**Formation energy and density of states near the Fermi level across crystals that contain niobium**

The table lists the formation energy and density of states near the Fermi level of 7 crystals that contain niobium. All values were calculated with r2SCAN-L in VASP 6.6.1.

| crystal | structure | formation energy (eV/atom) | DOS within 0.2 eV of the Fermi level (states/eV per atom) |
|---|---|---|---|
| TiNbC2 | R-3m | -0.8634 | 0.324 |
| Nb2AlN | P6_3/mmc | -0.8088 | 0.282 |
| TiNb2Si2 | P4/mbm | -0.7317 | 0.273 |
| NbVC2 | R-3m | -0.5737 | 0.460 |
| Nb3Pt | Pm-3n | -0.3938 | 1.329 |
| NbPt | R-3m | -0.3299 | 0.797 |
| NbPt | CsCl type | -0.2649 | 1.559 |

- Ordering the crystals by rising density of states near the Fermi level puts them roughly in order of rising formation energy too.
- TiNbC2 and TiNb2Si2 are an exception. TiNbC2 has a higher density of states near the Fermi level than TiNb2Si2 (0.324 states/eV per atom and 0.273 states/eV per atom), but a lower formation energy (-0.8634 eV/atom and -0.7317 eV/atom).
- The range of formation energy runs from -0.8634 eV/atom for TiNbC2 up to -0.2649 eV/atom for NbPt (CsCl type).
- The 3 crystals that contain platinum have a mean formation energy of -0.3295 eV/atom, the rest one of -0.7444 eV/atom.